**Status of the mean nearest-neighbour distance, effective hole mass, density and minimum direct gap calculations for crystals of three elements**

The table below lists the mean nearest-neighbour distance, effective hole mass, density and minimum direct gap I have calculated so far for 12 crystals of three elements, using PBE in Quantum ESPRESSO.

```
crystal     structure  mean nearest-neighbour distance (Å)  hole mass (mₑ)  density (g/cm³)  minimum direct gap (eV)
K3BrO           Pm-3m                               2.8534           1.274             2.42                     0.90
Mg6ZnS7          R-3m                               2.6009           0.938             2.92                     2.23
MgV2O6           C2/m                               1.7476           3.213             2.98                     2.63
AgPS3            C2/m                               2.1617           1.281             3.08                     1.68
MgTiO3            R3m                               1.8735           1.526             3.30                     3.18
MgSiO3            R3c                               1.8199           1.846             3.86                     5.17
YAlN2             R3m                               2.0042           2.366             4.13                     2.39
NbNO           I4_1md                               1.9398           0.499             5.08                     1.50
SiGeO4         I4_1md                               1.7980           1.321             5.13                     2.73
ScInO3            R3c                               2.0909           1.908             5.49                     2.71
AlGa5N6          P31m                               1.9399           0.457             5.50                     2.12
ScPtSb   half-Heusler                               2.7656           0.195             9.22                     0.64
```

Of the crystals in the table, MgSiO3 has the largest minimum direct gap (5.17 eV) and ScPtSb the smallest minimum direct gap (0.64 eV). On the whole, a smaller minimum direct gap is mostly found in the crystals whose mean nearest-neighbour distance is larger. I note an exception in Mg6ZnS7 compared with NbNO: its mean nearest-neighbour distance is larger (2.6009 Å versus 1.9398 Å), while its minimum direct gap is larger (2.23 eV versus 1.50 eV). I also found MgTiO3 and MgV2O6 to go against the trend. The mean nearest-neighbour distance of MgTiO3 is larger, at 1.8735 Å compared with 1.7476 Å for MgV2O6, but its minimum direct gap is larger, at 3.18 eV against 2.63 eV. Although MgSiO3 (1.8199 Å) and SiGeO4 (1.7980 Å) are nearly equal in mean nearest-neighbour distance, they differ clearly in minimum direct gap, with 5.17 eV and 2.73 eV respectively. For the 4 entries that contain magnesium, I get a mean minimum direct gap of 3.30 eV. The other crystals give a mean of 1.83 eV.